For 19 crystals that contain oxygen, the minimum direct gaps given below were calculated with LDA using PySCF. A relaxation with r2SCAN preceded these calculations and supplied the crystal structures. The mean atomic mass is given by the composition alone and requires no calculation of the crystal.

\begin{tabular}{lrr}
\hline
crystal & minimum direct gap (eV) & mean atomic mass (u) \\
\hline
LaCuTeO (P4/nmm) & 1.4 & 86.5 \\
BaO (rock salt) & 1.9 & 76.7 \\
K3AuO (Pm-3m) & 0.5 & 66.1 \\
ZrHf3O8 (Amm2) & 4.4 & 62.9 \\
Ba2TiPbO6 (Amm2) & 0.9 & 62.6 \\
Ba2HfTiO6 (P4mm) & 2.4 & 59.7 \\
Ba2HfTiO6 (Amm2) & 3.0 & 59.7 \\
Hf3TiO8 (P-4m2) & 2.3 & 59.3 \\
BaO2 (Pnma) & 3.4 & 56.4 \\
BaO2 (I4/mmm) & 2.0 & 56.4 \\
Ba2TiSnO6 (Amm2) & 2.3 & 53.7 \\
SrSnO3 (I4/mcm) & 1.5 & 50.9 \\
Zr3HfO8 (Cmmm) & 3.3 & 48.3 \\
KYSn2O6 (Fm-3m) & 1.2 & 46.1 \\
TeO3 (R-3c) & 1.3 & 43.9 \\
HfTi3O8 (Cmmm) & 1.2 & 37.5 \\
GeO2 (P6\_222) & 3.2 & 34.9 \\
LiNbO2 (P6\_3/mmc) & 1.6 & 33.0 \\
TiO2 (P6\_222) & 3.4 & 26.6 \\
\hline
\end{tabular}

Knowing the mean atomic mass of one of these crystals gives little indication of its minimum direct gap. The minimum direct gap is largest for ZrHf3O8, with 4.4 eV, and smallest for K3AuO, with 0.5 eV. Although their mean atomic mass is almost equal (62.9 u for ZrHf3O8, 62.6 u for Ba2TiPbO6), the two crystals differ markedly in minimum direct gap, with 4.4 eV and 0.9 eV. Whether all of these crystals can be prepared is not shown by such calculations, and several exist only in theory.